Lattice parameter c, volume per atom and density of states near the Fermi level in a set of crystals of space group Imma that contain tungsten

The table below lists the lattice parameter c, volume per atom and density of states near the Fermi level of 6 crystals of space group Imma that contain tungsten, and every value in it was calculated with PBE in VASP 6.6.1.

| crystal | c (Å) | volume per atom (Å³) | DOS within 0.2 eV of the Fermi level (states/eV per atom) |
|---|---|---|---|
| NbW | 9.20 | 16.987 | 0.616 |
| WMo | 8.98 | 15.979 | 0.535 |
| HfTaW | 7.70 | 19.191 | 1.093 |
| ZrVW | 7.48 | 17.624 | 1.197 |
| HfVW | 7.43 | 17.306 | 1.242 |
| TiVW | 7.26 | 16.111 | 1.367 |

The lattice parameter c and the density of states near the Fermi level generally move in opposite directions here: where the lattice parameter c is larger, the density of states near the Fermi level is usually lower. An exception can be found in NbW and WMo. With 9.20 Å, NbW has a larger lattice parameter c than WMo with 8.98 Å, yet its density of states near the Fermi level (0.616 states/eV per atom) is higher than the density of states near the Fermi level of WMo (0.535 states/eV per atom).